The table below gives the maximum shift of a host atom, defect formation energy and outward shift of the neighbours of 9 nitrogen vacancies, as calculated with PET-OMat-S in UPET 0.3.1.

| crystal | crystal structure | defect | max. shift of a host atom (Å) | defect formation energy (eV) | mean outward shift of neighbours (Å) |
|---|---|---|---|---|---|
| MgGeN2 | Pna2_1 | N vacancy (site 1 of 2), cell of 31 atoms | 0.1 | 2.747 | 0.0 |
| Ge3Sn3N8 | R3 | N vacancy (next to 3 Sn), cell of 27 atoms | 0.2 | 0.304 | -0.2 |
| Sc2AlIn2N5 | Imm2 | N vacancy (site 1 of 5), cell of 29 atoms | 0.1 | 1.580 | 0.0 |
| Si3Ge3N8 | R3 | N vacancy (next to 1 Ge and 2 Si), cell of 27 atoms | 0.2 | 3.599 | 0.0 |
| Sc4AlN5 | C2/m | N vacancy (next to 6 Sc), cell of 29 atoms | 0.1 | 3.765 | 0.1 |
| YAl2In2N5 | R3m | N vacancy (next to 6 In), cell of 39 atoms | 0.0 | 1.268 | 0.0 |
| Sn3N4 | P31c | N vacancy (site 4 of 4), cell of 27 atoms | 0.1 | 1.365 | -0.1 |
| Y2InN3 | I4/mmm | N vacancy (next to 1 In and 5 Y), cell of 29 atoms | 0.1 | 2.371 | 0.1 |
| GaInN2 | P3m1 | N vacancy (next to 1 Ga and 3 In), cell of 31 atoms | 0.2 | 1.064 | 0.0 |

The values of defect formation energy lie between 0.304 eV, found for the N vacancy in Ge3Sn3N8, and 3.765 eV, found for the N vacancy in Sc4AlN5. A tendency is apparent: the defect formation energy is mostly higher in those crystals where the outward shift of the neighbours is larger.

An exception is found in the N vacancy in Y2InN3 and the N vacancy in Si3Ge3N8. The outward shift of the neighbours of the N vacancy in Y2InN3 is larger (0.1 Å against 0.0 Å), but its defect formation energy, at 2.371 eV, is lower than that of the N vacancy in Si3Ge3N8, at 3.599 eV. The same irregularity appears in the comparison of the N vacancy in GaInN2 with the N vacancy in Sn3N4. Here the outward shift of the neighbours of the N vacancy in GaInN2 (0.0 Å) is larger than that of the N vacancy in Sn3N4 (-0.1 Å), and yet the defect formation energy of the N vacancy in GaInN2 is lower, 1.064 eV against 1.365 eV. The defects are neutral, and their energies refer to atoms exchanged with the pure elements.